Crystals of two elements: density and volume per atom

We use JDFTx with RPBE to calculate the density and volume per atom of 14 crystals of two elements. The table shows the results. We obtain the mean atomic mass from the formula, not from the calculations.

```
crystal              mean atomic mass (u)  density (g/cm³)  volume per atom (Å³)
SiC (wurtzite)                      20.05              3.2                  10.5
AlN (wurtzite)                      20.49              3.2                  10.7
CaF2 (fluorite)                     26.02              3.0                  14.6
NbB2 (P6/mmm)                       38.18              6.8                   9.3
NiSi2 (fluorite)                    38.29              4.6                  13.7
SrAl4 (I4/mmm)                      39.11              2.9                  22.6
CuO (CsCl type)                     39.77              7.0                   9.5
AlFe (CsCl type)                    41.41              5.8                  12.0
AlNi (CsCl type)                    42.84              5.8                  12.2
GaP (wurtzite)                      50.35              3.9                  21.4
MoSi2 (I4/mmm)                      50.71              6.2                  13.7
Ag2S (antifluorite)                 82.60              6.5                  21.1
WC (WC type)                        97.93             15.3                  10.6
PbS (rock salt)                    119.63              7.1                  28.1
```

Crystals with a higher density tend to have a higher mean atomic mass as well. Compared with GaP, NbB2 goes against the trend. It has a higher density, 6.8 g/cm³ instead of 3.9 g/cm³, and still its mean atomic mass of 38.18 u is lower than the 50.35 u of GaP. Why is GaP less dense than NbB2 when its atoms are heavier? Each atom in GaP takes up 21.4 Å³, while in NbB2 it takes up 9.3 Å³. With density given by mean atomic mass over volume per atom, the larger volume wins. The density ranges from 2.9 g/cm³ for SrAl4 up to 15.3 g/cm³ for WC.